## Crystals that contain iron, calculated degree of spin polarisation near the Fermi level and volume per atom

All values in this table were calculated with PBE, using GPAW 26.7.0. It covers the degree of spin polarisation near the Fermi level and volume per atom of 9 crystals that contain iron.

| crystal | structure | degree of spin polarisation (%) | volume per atom (Å³) |
|---|---|---|---|
| CaFeO2 | P4/mmm | 67 | 12.0 |
| ZnCrInFe | P4mm | 12 | 15.3 |
| FeCo | CsCl type | 67 | 11.6 |
| Fe3CoNi2P3 | Amm2 | 75 | 11.0 |
| InFeAgPd | F-43m | 46 | 16.7 |
| Fe2CoPd | P4/mmm | 69 | 12.8 |
| ZnCrGaFe | P4mm | 31 | 13.5 |
| Fe4Si3Ge | R3 | 37 | 11.5 |
| FeCoNi | I4mm | 73 | 11.3 |

In most cases, the crystals with the higher degree of spin polarisation near the Fermi level showed the smaller volume per atom. Fe2CoPd and Fe4Si3Ge went against this trend. Fe2CoPd had the higher degree of spin polarisation near the Fermi level of the two (69 % against 37 %), yet its volume per atom was larger: 12.8 Å³ against 11.5 Å³.

Comparing InFeAgPd with ZnCrGaFe gave one more exception. For InFeAgPd, the degree of spin polarisation near the Fermi level was higher (46 % as opposed to 31 %), whereas the volume per atom was larger (16.7 Å³ as opposed to 13.5 Å³). The degree of spin polarisation near the Fermi level ranged from 12 % for ZnCrInFe to 75 % for Fe3CoNi2P3. Of the entries, 4 contain cobalt. Their mean degree of spin polarisation near the Fermi level was 71 %, against 39 % for the others.